For 7 crystals that contain zirconium, the Fermi velocity and density of states near the Fermi level were calculated with BLYP, using SIESTA, and the results are collected in the following table. The geometries were taken from an earlier relaxation carried out with PBEsol. Unlike the other columns, the mean atomic mass is obtained from the formula alone and was not calculated.

```json
[
  {"crystal": "ZrH2", "structure": "I4/mmm", "mean atomic mass (u)": 31, "mean Fermi velocity (×10⁵ m/s)": 4.551, "DOS within 0.2 eV of the Fermi level (states/eV per atom)": 0.19},
  {"crystal": "ZrTiN2", "structure": "P-6m2", "mean atomic mass (u)": 42, "mean Fermi velocity (×10⁵ m/s)": 4.162, "DOS within 0.2 eV of the Fermi level (states/eV per atom)": 0.28},
  {"crystal": "ZrTiN2", "structure": "P4/mmm", "mean atomic mass (u)": 42, "mean Fermi velocity (×10⁵ m/s)": 7.316, "DOS within 0.2 eV of the Fermi level (states/eV per atom)": 0.41},
  {"crystal": "ZrMoN2", "structure": "P-6m2", "mean atomic mass (u)": 54, "mean Fermi velocity (×10⁵ m/s)": 2.556, "DOS within 0.2 eV of the Fermi level (states/eV per atom)": 0.54},
  {"crystal": "ZrBr2", "structure": "fluorite", "mean atomic mass (u)": 84, "mean Fermi velocity (×10⁵ m/s)": 1.614, "DOS within 0.2 eV of the Fermi level (states/eV per atom)": 2.03},
  {"crystal": "ZrAgTeSe", "structure": "R3m", "mean atomic mass (u)": 101, "mean Fermi velocity (×10⁵ m/s)": 3.721, "DOS within 0.2 eV of the Fermi level (states/eV per atom)": 0.59},
  {"crystal": "ZrNb2Re", "structure": "P2/m", "mean atomic mass (u)": 116, "mean Fermi velocity (×10⁵ m/s)": 4.529, "DOS within 0.2 eV of the Fermi level (states/eV per atom)": 0.96}
]
```

Of the crystals listed, ZrBr2 has the highest density of states near the Fermi level (2.03 states/eV per atom), while ZrH2 has the lowest density of states near the Fermi level (0.19 states/eV per atom). Crystals with a higher mean atomic mass are generally found to have a higher density of states near the Fermi level as well, although the trend is not followed in every case. The trend does not hold for ZrAgTeSe and ZrBr2: although ZrAgTeSe has the higher mean atomic mass of the two (101 u against 84 u), its density of states near the Fermi level of 0.59 states/eV per atom is lower than the 2.03 states/eV per atom of ZrBr2.